For 9 crystals of three elements, the band gap, elastic constant C33 and Debye temperature were calculated with PBE+D3(BJ). The program used was GPAW. The table below shows the results. Only the mean atomic mass does not come from the calculations. It is computed from the formula.

```
crystal           band gap (eV)  C33 (GPa)  elastic Debye temperature (K)  mean atomic mass (u)
LiBeP (P4/nmm)              1.1        133                          697.0                    16
Al3AsP2 (I-4m2)             1.5        122                          474.0                    36
Al3As2P (P3m1)              1.4        152                          424.2                    44
Ga3As2P (P3m1)              0.7        151                          355.1                    65
Al3SbAs2 (I-4m2)            1.2         97                          342.4                    59
CaMg2Sb2 (P-3m1)            0.8         74                          293.0                    66
In3AsP2 (I-4m2)             0.3         88                          271.0                    80
CaMg2Bi2 (P-3m1)            0.7         66                          222.6                   101
Mg2AsBr (R3m)               0.2         33                          204.3                    51
```

The highest elastic constant C33 in the table belongs to Al3As2P (152 GPa), and the lowest to Mg2AsBr (33 GPa). When the crystals are compared by Debye temperature, those with a higher Debye temperature mostly also have a higher elastic constant C33. The tendency does not hold for LiBeP and Al3As2P. For LiBeP, the Debye temperature is 697.0 K and the elastic constant C33 is 133 GPa. For Al3As2P, they are 424.2 K and 152 GPa. So LiBeP has the higher Debye temperature but the lower elastic constant C33. A further exception is Al3AsP2 compared with Ga3As2P. The Debye temperature of Al3AsP2 is higher (474.0 K versus 355.1 K), while its elastic constant C33 is lower (122 GPa versus 151 GPa). Split the table in two groups. The 3 crystals that contain magnesium have a mean elastic constant C33 of 58 GPa, and all others have a mean of 124 GPa.